**Bulk modulus, elastic constant C11 and mean nearest-neighbour distance of crystals of space group P4/mmm**

The table below holds 8 crystals of space group P4/mmm. Its columns give the bulk modulus, elastic constant C11 and mean nearest-neighbour distance. The values come from calculations with SevenNet-0 in SevenNet 0.13.0.

```
crystal	bulk modulus (GPa)	C11 (GPa)	mean nearest-neighbour distance (Å)
Cs2IBr	6	8.03	3.91
Tl2BrF	20	28.59	3.14
KBaI2Br	24	47.72	3.49
BaCaRu2O6	151	189.64	2.14
KLaRu2O6	151	216.44	2.14
BaSrTiRuO6	152	230.84	2.15
TiSnPb2O6	168	276.95	2.16
TaCo6Mo	241	310.62	2.55
```

Crystals with a higher elastic constant C11 mostly have a higher bulk modulus as well. This is a tendency, not a strict rule. The highest elastic constant C11 in the table is that of TaCo6Mo. The lowest is that of Cs2IBr. The mean elastic constant C11 is 28.11 GPa for the 3 crystals that contain bromine. It is 244.90 GPa for the others. A caution applies here. The calculations say nothing about whether each crystal can be made. Some are known only on paper.